Each row of the table is one of 10 films that contain platinum. The work function and surface energy are given for each. The calculations used r2SCAN and were run in the unnamed code.

| crystal | crystal structure | film | work function (eV) | surface energy (J/m²) |
|---|---|---|---|---|
| Pt4B(0001) | R-3m | 21.0 Å | 5.541 | 1.36 |
| Ni2PtRu3(100) | Pmma | 7.4 Å | 5.098 | 2.61 |
| Pd2Pt7(0001) | P-31m | 13.5 Å | 5.768 | 1.59 |
| PtSi(110) | Pnma | 9.1 Å | 4.865 | 1.53 |
| Pt3O4(111) | Pm-3n | 8.1 Å | 5.536 | 1.74 |
| Pt3Rh(111) | Cu3Au type | 9.0 Å | 5.636 | 1.83 |
| Al6NiCuPt2(11-20) | P3m1 | 4.1 Å | 4.702 | 1.57 |
| ThPt2B2C(100) | I4/mmm | 5.7 Å | 4.282 | 2.13 |
| BaPtSi3(100) | I4mm | 8.8 Å | 3.598 | 0.86 |
| PtAs(10-10) | NiAs type | 10.1 Å | 4.942 | 0.64 |

Look at the work function and surface energy columns side by side. No clear trend appears in this set. Compare PtSi(110) and PtAs(10-10). Their work function is nearly the same: 4.865 eV and 4.942 eV. Their surface energy is clearly not: 1.53 J/m² and 0.64 J/m².